Table of density of states near the Fermi level and Fermi velocity for crystals that contain nitrogen

For 6 crystals that contain nitrogen, the density of states near the Fermi level and Fermi velocity were calculated with PBEsol, using Quantum ESPRESSO, and are listed below. Before these calculations, all structures had been relaxed with r2SCAN.

| crystal | structure | DOS within 0.2 eV of the Fermi level (states/eV per atom) | mean Fermi velocity (×10⁵ m/s) |
|---|---|---|---|
| TiNbCN | P4/mmm | 0.37 | 7.4 |
| NbMoCN | P4/mmm | 0.56 | 6.1 |
| ZrTiN2 | P4/mmm | 0.42 | 7.2 |
| ZrTiN2 | R-3m | 0.40 | 6.6 |
| HfNbCN | P4/mmm | 0.35 | 8.2 |
| ZrNbCN | P4/mmm | 0.37 | 7.8 |

The density of states near the Fermi level ranges from 0.35 states/eV per atom for HfNbCN to 0.56 states/eV per atom for NbMoCN. As a tendency, the crystals with the higher Fermi velocities have the lower densities of states near the Fermi level. ZrTiN2 (P4/mmm) and ZrTiN2 (R-3m) depart from this tendency. The Fermi velocity of ZrTiN2 (P4/mmm) is higher (7.2 ×10⁵ m/s against 6.6 ×10⁵ m/s), but its density of states near the Fermi level is higher (0.42 states/eV per atom against 0.40 states/eV per atom).